Here we collect calculated values of the density of states near the Fermi level and formation energy for 12 crystals that contain niobium. Every value comes from PBEsol calculations run in VASP 6.6.1.

```
crystal,DOS within 0.2 eV of the Fermi level (states/eV per atom),formation energy (eV/atom)
NbSnPbC (P3m1),0.66,0.69
Nb3Tl (Pm-3n),1.45,0.14
Nb2Au3 (I4/mmm),0.68,-0.17
Zr2NbV2Re (C2/m),1.12,-0.18
NbMoB4 (P6/mmm),0.40,-0.56
HfNbRu4Si4 (P4/mmm),0.65,-0.59
TaNbS5 (Amm2),0.56,-0.64
NbSe2F (P4/mmm),0.39,-1.12
Nb3V2N5 (R-3m),0.60,-1.18
TiNb2MoN4 (P3m1),0.44,-1.21
HfTi2Nb2N5 (R3m),0.37,-1.66
ZrTi2NbN4 (R3m),0.40,-1.75
```

The density of states near the Fermi level ranges from 0.37 states/eV per atom for HfTi2Nb2N5 up to 1.45 states/eV per atom for Nb3Tl. As a general trend, a crystal with a higher formation energy tends to have a higher density of states near the Fermi level too. Compare NbMoB4 with Nb3V2N5. The formation energy is −0.56 eV/atom for NbMoB4 and −1.18 eV/atom for Nb3V2N5, so NbMoB4 has the higher formation energy, but its density of states near the Fermi level is lower: 0.40 states/eV per atom against 0.60 states/eV per atom. NbSnPbC also departs from the pattern when set against Zr2NbV2Re: its formation energy is higher (0.69 eV/atom against −0.18 eV/atom), yet its density of states near the Fermi level is lower (0.66 states/eV per atom against 1.12 states/eV per atom). If we separate out the 3 crystals that contain titanium, their mean density of states near the Fermi level comes to 0.40 states/eV per atom, compared with 0.72 states/eV per atom for the rest.